### Table of bulk modulus and maximum zone-centre phonon frequency without LO shift: crystals that contain indium

The table lists bulk modulus and maximum zone-centre phonon frequency without LO shift for 15 crystals that contain indium. All values were calculated with PET-MAD-S 1.6 in UPET. Whether every one of these crystals can be made is not shown by such calculations. Some are known only on paper.

| crystal | bulk modulus (GPa) | max. phonon at Γ, no LO shift (cm⁻¹) |
|---|---|---|
| Ba2InSbO6 (P4/mmm) | 132 | 703.9 |
| GaIn2Sb3 (Imm2) | 44 | 202.9 |
| In7AsP6 (Cm) | 63 | 329.5 |
| In2TeSe (P4/mmm) | 46 | 97.9 |
| Al2GaInSb4 (Cm) | 47 | 310.8 |
| GaIn2Sb2N (P3m1) | 57 | 509.0 |
| In4SbAs2P (R3m) | 54 | 308.4 |
| Ga2In3N5 (Imm2) | 155 | 661.3 |
| Y2ScInN4 (C2/m) | 168 | 576.6 |
| In3Te4 (Fd-3m) | 40 | 148.9 |
| Li2AlInS4 (I-4) | 44 | 429.3 |
| Lu2InN3 (P-3m1) | 175 | 582.6 |
| BeInN (P2_1/c) | 68 | 1065.9 |
| In3AsPN (Imm2) | 79 | 418.2 |
| Ga2In3As2P3 (Imm2) | 64 | 344.8 |

BeInN has the highest maximum zone-centre phonon frequency without LO shift in the table, 1065.9 cm⁻¹. In2TeSe has the lowest, 97.9 cm⁻¹. As a rule, where the bulk modulus is higher, the maximum zone-centre phonon frequency without LO shift is higher too. Against the trend, Y2ScInN4 has a higher bulk modulus than BeInN, 168 GPa against 68 GPa, and a maximum zone-centre phonon frequency without LO shift that is lower, 576.6 cm⁻¹ against 1065.9 cm⁻¹. Also against the tendency: In4SbAs2P has a higher bulk modulus than Li2AlInS4 (54 GPa and 44 GPa), while its maximum zone-centre phonon frequency without LO shift is lower (308.4 cm⁻¹ and 429.3 cm⁻¹). Mean maximum zone-centre phonon frequency without LO shift: 635.6 cm⁻¹ for the 6 crystals that contain nitrogen, 319.6 cm⁻¹ for the others.